This table contains 14 crystals of space group R-3 that contain oxygen. Their lattice parameter c and mean nearest-neighbour distance were computed in SIESTA with WC.

| crystal | c (Å) | mean nearest-neighbour distance (Å) |
|---|---|---|
| Li2NbSbO6 | 13.79 | 1.98 |
| TiZnO3 | 13.79 | 1.90 |
| CaLa2MnO6 | 13.37 | 2.03 |
| BaTiO3 | 16.71 | 2.05 |
| Li2NbVO6 | 13.40 | 1.91 |
| ScInO3 | 14.37 | 2.08 |
| MgTiO3 | 13.89 | 1.91 |
| LiNbO3 | 14.19 | 1.94 |
| HfZnO3 | 13.92 | 2.03 |
| La2MnCoO6 | 13.13 | 2.02 |
| Na2TaNbO6 | 13.60 | 2.07 |
| CdTiO3 | 14.80 | 1.95 |
| BaSnB2O6 | 17.74 | 1.59 |
| Ba2BiSbO6 | 14.65 | 2.20 |

The smallest lattice parameter c was calculated for La2MnCoO6 and the largest for BaSnB2O6, with values of 13.13 Å and 17.74 Å respectively. The values show no evident connection between the lattice parameter c and the mean nearest-neighbour distance. The 3 crystals that contain barium have a mean lattice parameter c of 16.37 Å. For the others, the mean is 13.84 Å.